### Crystals that contain silicon: Debye temperature, estimated Vickers hardness, density and bulk modulus

This entry records calculated Debye temperature, estimated Vickers hardness, density and bulk modulus for 9 crystals that contain silicon. All values were obtained with GFN1-xTB as implemented in tblite.

| crystal | structure | elastic Debye temperature (K) | estimated Vickers hardness (GPa) | density (g/cm³) | bulk modulus (GPa) |
|---|---|---|---|---|---|
| SiGe5C2 | P-42m | 392.99 | 6.9 | 4.762 | 97 |
| Si3Ge3SnC | R3m | 302.27 | 4.0 | 4.419 | 91 |
| Si5Sn | P2_1/m | 414.05 | 5.9 | 3.073 | 82 |
| Si7Sn | P-4m2 | 430.64 | 5.8 | 2.840 | 81 |
| Si7Ge3 | R3m | 439.62 | 6.5 | 3.049 | 81 |
| Si2Ge3Sn | C222_1 | 315.04 | 5.1 | 4.453 | 75 |
| Si3Ge5Sn2 | Imm2 | 302.37 | 4.9 | 4.577 | 73 |
| Si5Sn3 | P-43m | 286.46 | 3.9 | 4.029 | 73 |
| SiGe7 | P3m1 | 312.25 | 5.2 | 4.635 | 69 |

Of the crystals in the table, Si7Ge3 has the highest Debye temperature (439.62 K) and Si5Sn3 the lowest (286.46 K). There is a general tendency for the estimated Vickers hardness to be higher in crystals whose Debye temperature is higher. Si7Sn and SiGe5C2 run against this tendency. Si7Sn has the higher Debye temperature of the two (430.64 K against 392.99 K), yet its estimated Vickers hardness is lower (5.8 GPa against 6.9 GPa).